# Computed band gaps across crystals of space group P1 that contain germanium

This table gives the band gaps of 8 crystals of space group P1 that contain germanium as calculated with PBEsol in VASP. The mean atomic mass is given for reference and is obtained from the formula alone.

| crystal | band gap (eV) | mean atomic mass (u) |
|---|---|---|
| SiGe3 | 3.71 | 61.5 |
| NaGeH5 | 2.99 | 14.4 |
| InGeCl5 | 2.36 | 52.1 |
| Si3Ge | 0.21 | 39.2 |
| Si3Ge5 | 0.12 | 55.9 |
| Ge | 0.00 | 72.6 |
| Nb2GeSb4 | 0.00 | 106.5 |
| Ge16N | 0.00 | 69.2 |

As a rule, where the band gap is larger, the mean atomic mass is lower. The band gap of SiGe3 is larger than that of Si3Ge, 3.71 eV compared with 0.21 eV, and still its mean atomic mass is higher: 61.5 u for SiGe3, 39.2 u for Si3Ge. As is usual for PBEsol, the calculated band gaps are likely to be smaller than measured ones.